Table of shear modulus, elastic constant C12 and density: crystals of space group Fm-3m

The table gives shear modulus, elastic constant C12 and density for 9 crystals of space group Fm-3m, calculated with PBEsol in VASP 6.6.1.

```
crystal    shear modulus (GPa)  C12 (GPa)  density (g/cm³)
Cs2GeCl6                   6.3          8              3.4
Cs2NiF6                    7.5         14              4.2
Na3Au                      7.5         21              4.7
Sr6GeO8                   57.6         52              4.8
Ba2LaTaO6                 48.8         69              7.1
Ba2TiPbO6                 86.3         87              7.4
SrCaNb2O6                 76.8         95              5.3
Ba2NiMoO6                 74.8        108              6.8
Ba2FeWO6                  74.3        114              7.8
```

A higher density tends to go with a higher elastic constant C12, though not without exceptions. The tendency fails for Ba2LaTaO6 and SrCaNb2O6: density 7.1 g/cm³ against 5.3 g/cm³, elastic constant C12 69 GPa against 95 GPa. The crystal with the higher density, Ba2LaTaO6, has the lower elastic constant C12. Ba2FeWO6 has the highest density in the table, 7.8 g/cm³. The lowest belongs to Cs2GeCl6, with 3.4 g/cm³. The 4 crystals that contain barium have a mean density of 7.3 g/cm³, the others one of 4.5 g/cm³.